The table below lists the surface energy, band gap and electron affinity of 8 films with (10-10) faces, all calculated with PBEsol in the unnamed plane-wave code.

| crystal | crystal structure | film | surface energy (J/m²) | band gap (eV) | electron affinity (eV) |
|---|---|---|---|---|---|
| CdO(10-10) | wurtzite | 12.6 Å | 0.80 | 0.2 | 5.4 |
| In6PN5(10-10) | P31m | 5.5 Å | 1.35 | 0.7 | 4.4 |
| Al3In3SbAs3P2(10-10) | P31m | 18.6 Å | 0.59 | 1.0 | 4.0 |
| Zn2CdHg3Se3S3(10-10) | P31m | 12.4 Å | 0.26 | 1.0 | 4.7 |
| AlAgO2(10-10) | P6_3/mmc | 12.5 Å | 1.01 | 1.2 | 4.1 |
| CdS(10-10) | wurtzite | 14.3 Å | 0.39 | 1.3 | 4.6 |
| MgO(10-10) | P6_3/mmc | 15.1 Å | 1.15 | 3.1 | 2.2 |
| BaCl2(10-10) | P-62m | 13.8 Å | 0.28 | 4.6 | 2.2 |

Averaged over the 3 crystals that contain cadmium, the electron affinity is 4.9 eV. For the remaining crystals the mean is 3.4 eV. On the whole, the band gap is smaller where the electron affinity is larger. CdS(10-10) and Al3In3SbAs3P2(10-10) go against this trend. CdS(10-10) has the larger electron affinity of the two (4.6 eV against 4.0 eV), yet its band gap, 1.3 eV, is larger than that of Al3In3SbAs3P2(10-10), 1.0 eV.